### Density and effective hole mass for a set of crystals with the cubic perovskite structure

For 6 crystals with the cubic perovskite structure, the following table gives the density and effective hole mass as calculated with LDA in SIESTA.

```
crystal  density (g/cm³)  hole mass (mₑ)
TaAgO3             9.314           1.536
BaTiO3             6.307           1.082
HfPbO3            10.616           0.448
PbTiO3             8.519           0.408
BaLiH3             4.072           0.277
CaLiH3             1.888           0.181
```

The density and the effective hole mass largely go together: a higher density usually comes with a larger effective hole mass. Compared with TaAgO3, HfPbO3 has a higher density, 10.616 g/cm³ against 9.314 g/cm³, but an effective hole mass that is smaller, 0.448 mₑ against 1.536 mₑ. The effective hole mass ranges from 0.181 mₑ for CaLiH3 to 1.536 mₑ for TaAgO3.